This file holds densities of states near the Fermi level for 13 crystals of space group I4mm. The values come from PBE calculations run in GPAW. Mean atomic mass comes from the chemical formula, not from the calculations.

| crystal | DOS within 0.2 eV of the Fermi level (states/eV per atom) | mean atomic mass (u) |
|---|---|---|
| K2OsBrCl5 | 0.62 | 58.40 |
| YTaGa6 | 0.32 | 86.02 |
| SrCdSi3 | 0.32 | 56.86 |
| LaCo2SiGe | 0.82 | 71.50 |
| InBiTeO2 | 0.20 | 96.68 |
| TaNbSe5 | 0.54 | 95.53 |
| VSiGe | 0.44 | 50.55 |
| HfWSe5 | 0.59 | 108.17 |
| CaFe2AsP | 0.47 | 51.53 |
| TiWSe5 | 0.64 | 89.51 |
| LaGa3Rh | 0.63 | 90.20 |
| Pt6SbP | 0.39 | 165.40 |
| ZrWSe5 | 0.57 | 95.70 |

Knowing the mean atomic mass of a crystal here does not help predict its density of states near the Fermi level. Among these crystals, the density of states near the Fermi level of LaCo2SiGe is highest, at 0.82 states/eV per atom. The density of states near the Fermi level of InBiTeO2 is lowest, at 0.20 states/eV per atom.